Below are the maximum zone-centre phonon frequency without LO shift, Poisson's ratio, density and shear modulus of 9 crystals of space group Pmn2_1 that contain germanium. The values come from PET-OMat-S calculations done in UPET 0.3.1, not from measurement.

```
crystal     max. phonon at Γ, no LO shift (cm⁻¹)  Poisson's ratio  density (g/cm³)  shear modulus (GPa)
HfGeO4                                     781.2           0.2713            7.770               111.47
Ni2SiGe                                    384.3           0.3296            7.037                56.28
Ni4SiGe3                                   362.4           0.3284            7.522                54.11
Ti2Ag2SiGe                                 336.6           0.3056            6.931                53.22
NiPtGe                                     297.6           0.4213           12.546                25.24
FeNiGe2                                    288.4           0.2968            8.036                64.91
CoPdGe2                                    269.7           0.3326            8.636                51.82
NiIrGe                                     258.3           0.3825           13.240                50.25
AuRuGe2                                    238.8           0.3295           10.880                48.68
```

Of all entries, HfGeO4 has the highest shear modulus (111.47 GPa), while NiPtGe has the lowest (25.24 GPa). In most cases, the crystal with the higher Poisson's ratio has the lower shear modulus.

Against the tendency, the shear modulus of Ni2SiGe is higher than that of Ti2Ag2SiGe (56.28 GPa against 53.22 GPa), even though Ni2SiGe has the higher Poisson's ratio (0.3296 against 0.3056). The tendency also fails for CoPdGe2 and AuRuGe2. Although the Poisson's ratio of CoPdGe2 (0.3326) is higher than that of AuRuGe2 (0.3295), the shear modulus of CoPdGe2 (51.82 GPa) is higher than that of AuRuGe2 (48.68 GPa).